Crystals that contain potassium: band gaps

For 10 crystals that contain potassium I ran rSCAN calculations in VASP 6.6.1. The table gives the resulting band gaps. The geometries come from an earlier PBE relaxation. The mean atomic mass column comes straight from the formula.

| crystal | structure | mean atomic mass (u) | band gap (eV) |
|---|---|---|---|
| KSrAl7Ge | P4mm | 38.82 | 0.0 |
| K2Te | antifluorite | 68.60 | 2.4 |
| K3Nb2BiO9 | P4mm | 43.74 | 0.0 |
| KNaNbSbO6 | Pmmm | 37.27 | 1.8 |
| KLaWO4 | I4mm | 60.83 | 0.0 |
| KNaTaNbO6 | Pmmm | 43.19 | 2.2 |
| KNaNbBiO6 | Pmmm | 46.00 | 0.0 |
| KSrVO4 | Pnma | 34.52 | 4.1 |
| K6ZnSe4 | P6_3mc | 55.99 | 2.0 |
| KInTe2 | I4/mcm | 102.28 | 1.3 |

For K3Nb2BiO9 and KNaTaNbO6 the mean atomic mass is almost equal (43.74 u, 43.19 u). Their band gaps differ clearly, 0.0 eV and 2.2 eV. The band gap does not track the mean atomic mass here, as far as I can see.